## Films with (11-20) faces: work function and net spin moment per atom

We consider 7 films with (11-20) faces. Their work function and net spin moment per atom were calculated with CP2K 2026.2 at the LDA level and are listed below. The crystal structures had been relaxed with PBEsol before these calculations.

| crystal | crystal structure | film | work function (eV) | net moment per atom (μB) |
|---|---|---|---|---|
| CrTe(11-20) | NiAs type | 8.1 Å | 4.33 | 1.877 |
| ZnCrTe2(11-20) | R-3m | 7.9 Å | 4.38 | 0.972 |
| CrSb(11-20) | NiAs type | 5.9 Å | 4.50 | 1.516 |
| MnCdSeS(11-20) | R3m | 7.6 Å | 4.56 | 1.237 |
| MnSiSb2(11-20) | P3m1 | 8.1 Å | 4.84 | 0.783 |
| CrCuS2(11-20) | R3m | 5.2 Å | 5.03 | 0.750 |
| CrB2(11-20) | P6/mmm | 5.9 Å | 5.82 | 0.115 |

The largest work function is found for CrB2(11-20) and the smallest for CrTe(11-20). A tendency can be seen in the table: a larger work function mostly comes with a smaller net spin moment per atom. CrSb(11-20) and ZnCrTe2(11-20) form an exception: with work function values of 4.50 eV and 4.38 eV, the net spin moment per atom of CrSb(11-20) (1.516 μB) is larger than that of ZnCrTe2(11-20) (0.972 μB). With work function values of 4.33 eV and 4.38 eV, CrTe(11-20) and ZnCrTe2(11-20) are close in this respect. Their net spin moments per atom, 1.877 μB and 0.972 μB, are not.